# Silicon vacancies: density of states near the Fermi level and defect formation energy

This page lists the density of states near the Fermi level and defect formation energy of 14 silicon vacancies. I calculated all values with PBEsol in VASP.

```
crystal     crystal structure                                                            defect  DOS within 0.4 eV of the Fermi level (states/eV per atom)  defect formation energy (eV)
Si7Ge                      R3                        Si vacancy (site 1 of 3), cell of 31 atoms                                                       0.18                         1.466
NiPtSi2                  P4mm        Si vacancy (next to 4 Ni, 2 Pt and 4 Si), cell of 31 atoms                                                       0.20                         1.011
Si7C                     Amm2                        Si vacancy (site 3 of 5), cell of 31 atoms                                                       0.24                         1.907
Si4GeSn5                  R3m              Si vacancy (next to 3 Ge and 1 Sn), cell of 29 atoms                                                       0.24                        -0.565
CdSiAs2                   R3m                                      Si vacancy, cell of 27 atoms                                                       0.27                        -0.289
RuSi                CsCl type                                      Si vacancy, cell of 31 atoms                                                       0.28                         1.606
HfTi2NbSi8                 Pm                        Si vacancy (site 1 of 8), cell of 23 atoms                                                       0.28                         0.781
Hf2Si2PI                 P4mm                                      Si vacancy, cell of 23 atoms                                                       0.32                         2.357
CoNiIrSi6                Imm2  Si vacancy (next to 1 Co, 1 Ir, 2 Ni and 6 Si), cell of 35 atoms                                                       0.32                         2.256
CoNiSi2                Pmc2_1        Si vacancy (next to 4 Co, 2 Ni and 2 Si), cell of 31 atoms                                                       0.44                         3.436
Ti2WMoSi4                Pmm2   Si vacancy (next to 1 Mo, 6 Si, 4 Ti and 1 W), cell of 31 atoms                                                       0.54                         2.382
TiSi                     Cmmm                                      Si vacancy, cell of 31 atoms                                                       0.67                         1.031
Ti2SiGe                    Pm                        Si vacancy (site 4 of 4), cell of 31 atoms                                                       0.67                         2.297
ThFe2Si2               I4/mmm                                      Si vacancy, cell of 24 atoms                                                       0.81                         4.384
```

On the whole, density of states near the Fermi level rises with defect formation energy in this table, with some exceptions. The Si vacancy in Si7Ge does not fit the trend. Compared with the Si vacancy in CdSiAs2, its defect formation energy is higher (1.466 eV against -0.289 eV), while its density of states near the Fermi level is lower (0.18 states/eV per atom against 0.27 states/eV per atom). I also found the Si vacancy in Hf2Si2PI and the Si vacancy in TiSi going against it. With 2.357 eV against 1.031 eV, the Si vacancy in Hf2Si2PI has a higher defect formation energy than the Si vacancy in TiSi, while its density of states near the Fermi level of 0.32 states/eV per atom is lower than that of the Si vacancy in TiSi, which is 0.67 states/eV per atom. The Si vacancy in NiPtSi2 and the Si vacancy in TiSi have nearly the same defect formation energy (1.011 eV and 1.031 eV), but clearly different densities of states near the Fermi level (0.20 states/eV per atom and 0.67 states/eV per atom).